Listed here are 14 crystals with the half-Heusler structure with their Debye temperature, lattice parameter a and Young's modulus, as calculated with PBE in VASP 6.6.1.

```
crystal  elastic Debye temperature (K)  a (Å)  Young's modulus (GPa)
LaOF                            370.30  5.764                 124.81
VFeSb                           366.19  5.791                 160.40
TiRuTe                          324.79  6.134                 144.24
TiPtGe                          314.40  5.988                 157.31
MnPtSb                          208.43  6.229                  80.25
AlGaAu                          215.32  6.106                  68.46
KInSn                           164.93  7.484                  29.09
MnPtAs                          173.08  6.009                  51.26
ZrPtGe                          301.12  6.203                 157.77
ZnAlAu                          168.68  6.078                  42.72
ScPtSb                          287.94  6.391                 139.39
LiZnN                           638.56  4.926                 201.73
LiMgBi                          189.07  6.557                  39.15
HfPtGe                          272.08  6.171                 161.18
```

Of the crystals listed, LiZnN has the highest Young's modulus, 201.73 GPa, and KInSn the lowest, 29.09 GPa. A higher Young's modulus mostly goes with a higher Debye temperature in this table.

The tendency does not hold for HfPtGe and LaOF: with 161.18 GPa the Young's modulus of HfPtGe is higher than the 124.81 GPa of LaOF, while the Debye temperature of HfPtGe, 272.08 K, is lower than that of LaOF, 370.30 K. In the series TiPtGe 157.31 GPa, ZrPtGe 157.77 GPa, HfPtGe 161.18 GPa a single element is replaced by the next one down its group each time, and each replacement raises the Young's modulus. I compared the 3 crystals that contain germanium with the remainder. Their mean Young's modulus is 158.75 GPa, that of the others 98.32 GPa.